**Volumes per atom across crystals that contain oxygen, calculated values**

The volumes per atom of 18 crystals that contain oxygen are tabulated below. I obtained them from calculations with PET-OMAD-S, carried out in UPET. Mean atomic mass is fixed by the formula, so it is not a result of these calculations.

| crystal | structure | mean atomic mass (u) | volume per atom (Å³) |
|---|---|---|---|
| CO2 | R32 | 14.67 | 9.2 |
| Si3GeO8 | Pmmm | 23.74 | 8.2 |
| Li3SbO4 | I4/mmm | 25.82 | 9.2 |
| Li2MoGeO6 | R-3 | 27.85 | 9.5 |
| ZrTiO4 | Pmma | 33.85 | 12.7 |
| MgZn5O6 | P3m1 | 37.27 | 11.8 |
| ScZn3InO6 | R3m | 41.08 | 12.5 |
| MoTe2O9 | P-3m1 | 41.26 | 14.4 |
| KLaZrTiO6 | F-43m | 41.31 | 12.9 |
| InAsO4 | I4_1/a | 42.29 | 11.0 |
| NaTaO3 | Pnma | 50.39 | 11.8 |
| CaHfO3 | cubic perovskite | 53.31 | 13.4 |
| WO3 | Im-3 | 57.96 | 13.8 |
| Y2Hf2O7 | Fd-3m | 58.80 | 12.7 |
| ZrHf3O8 | Pmmm | 62.89 | 10.6 |
| CdO | CsCl type | 64.20 | 12.0 |
| Zn4Se3O | P-43m | 64.30 | 19.3 |
| Pb2SO5 | C2/m | 65.81 | 15.5 |

Volume per atom and mean atomic mass broadly move together. Most crystals with a larger volume per atom also have a higher mean atomic mass. One exception is MoTe2O9: its volume per atom is larger than that of ZrHf3O8 (14.4 Å³ against 10.6 Å³), yet its mean atomic mass is lower (41.26 u against 62.89 u). No crystal in the table exceeds Zn4Se3O in volume per atom (19.3 Å³), and none falls below Si3GeO8 (8.2 Å³).